The table below lists the maximum gap near the Fermi level, change in volume per atom and distance to the site's neighbours of 11 point defects in crystals that contain oxygen, as calculated with r2SCAN0 in the unnamed code.

\begin{tabular}{lrrrrr}
\hline
crystal & crystal structure & defect & max. gap near the Fermi level (eV) & change in volume (\%) & mean distance to neighbours (Å) \\
\hline
Sc2O3 & C2/m & Se-doped, cell of 45 atoms & 4.96 & 3.318 & 2.501 \\
Ba3V2O8 & R-3m & 3.12\% P & 2.71 & 3.494 & 2.215 \\
YGaO3 & Pnma & Zn-doped, cell of 40 atoms & 5.08 & 0.567 & 2.016 \\
ZnGa2O4 & spinel & Cd-doped, cell of 56 atoms & 5.56 & 1.306 & 2.099 \\
GeO2 & P4\_2/mnm & Na-doped, cell of 48 atoms & 2.46 & 2.767 & 2.078 \\
Ca2PtO4 & Pbam & S-doped, cell of 28 atoms & 3.42 & 4.329 & 2.255 \\
NbGaO4 & C2/m & S-doped, cell of 36 atoms & 4.85 & 3.272 & 2.241 \\
AlAgO2 & Pna2\_1 & Ga-doped, cell of 32 atoms & 3.40 & 0.787 & 1.825 \\
Ta2VO6 & P4\_2/mnm & Nb-doped, cell of 36 atoms & 2.47 & -0.077 & 1.977 \\
ZrSiO4 & I4\_1/amd & H-doped, cell of 36 atoms & 5.05 & 0.931 & 1.460 \\
Bi2SiO5 & Cmc2\_1 & Ge-doped, cell of 32 atoms & 5.13 & 1.712 & 1.734 \\
\hline
\end{tabular}

At the upper end of the range, S-doped Ca2PtO4 reaches a change in volume per atom of 4.329 %. At the lower end stands Nb-doped Ta2VO6, with −0.077 %. Crystals with a larger change in volume per atom tend to have a larger distance to the site's neighbours as well, although the relation is not strict. This does not hold for H-doped ZrSiO4 and Nb-doped Ta2VO6. The change in volume per atom is 0.931 % for H-doped ZrSiO4 and −0.077 % for Nb-doped Ta2VO6, while the distance to the site's neighbours is 1.460 Å and 1.977 Å, so the distance to the site's neighbours of H-doped ZrSiO4 is smaller.